Calculated effective hole mass, formation energy and band gap for 6 crystals of space group C2/m that contain arsenic. Method PBE, program VASP 6.6.1. The mean atomic mass column comes from the formula, not from the calculations.

```
crystal     hole mass (mₑ)  mean atomic mass (u)  formation energy (eV/atom)  band gap (eV)
CaBe2AsP              0.24                 32.80                     -0.6738            0.6
Ca4AsPI2              0.66                 65.00                     -1.4621            1.6
Li3SbAs2O6            1.39                 32.37                     -1.2526            0.6
Mg3SbAs               0.15                 53.92                     -0.4703            0.4
CaMg2AsN              0.31                 35.52                     -0.7479            0.6
Zn2As2O7              1.68                 35.69                     -1.2787            1.7
```

- Crystals with a larger effective hole mass mostly have a lower formation energy.
- Li3SbAs2O6 vs Ca4AsPI2: the effective hole mass of Li3SbAs2O6 is larger (1.39 mₑ vs 0.66 mₑ), its formation energy higher (-1.2526 eV/atom vs -1.4621 eV/atom). Contrary to the trend.
- Range of effective hole mass: from 0.15 mₑ for Mg3SbAs to 1.68 mₑ for Zn2As2O7.